Crystals of space group C2/m that contain oxygen: density and formation energy

Each row is one of 18 crystals of space group C2/m that contain oxygen. The columns give the density and formation energy. These are calculated values (SevenNet-l3i5+D3(BJ), SevenNet 0.13.0).

| crystal | density (g/cm³) | formation energy (eV/atom) |
|---|---|---|
| MgZnH4O4 | 3.259 | −1.476 |
| ScGaCu2O4 | 5.354 | −1.847 |
| Y2SiGeO7 | 4.290 | −2.967 |
| NaLiAl2O4 | 3.481 | −2.725 |
| ZnSnO3 | 6.173 | −1.596 |
| Zr3HfO8 | 6.177 | −3.396 |
| NbNO | 4.907 | −1.606 |
| LaMg2TaO6 | 5.746 | −2.892 |
| Sb2Te2O | 6.463 | −0.476 |
| HfTi3O8 | 5.659 | −3.171 |
| Ge3SnO8 | 6.273 | −1.692 |
| Na2CO3 | 2.582 | −1.816 |
| Hf2In2O7 | 6.904 | −2.558 |
| AgSO3F | 3.923 | −1.206 |
| HfGe3O8 | 7.047 | −2.129 |
| SiGe3O8 | 5.694 | −1.957 |
| MgCdH4O4 | 3.764 | −1.413 |
| AlGaO3 | 4.708 | −2.481 |

Of all crystals in the table, HfGe3O8 has the highest density (7.047 g/cm³). Na2CO3 has the lowest density (2.582 g/cm³). Formation energy and density seem unrelated in this set of crystals. Neither follows the other in a clear way. Compare ScGaCu2O4 and Na2CO3. The formation energy is nearly equal (−1.847 eV/atom and −1.816 eV/atom). The density, however, is 5.354 g/cm³ and 2.582 g/cm³. Group the crystals by whether they contain hafnium. The 4 that do have a mean density of 6.447 g/cm³. Those that do not have a mean of 4.758 g/cm³.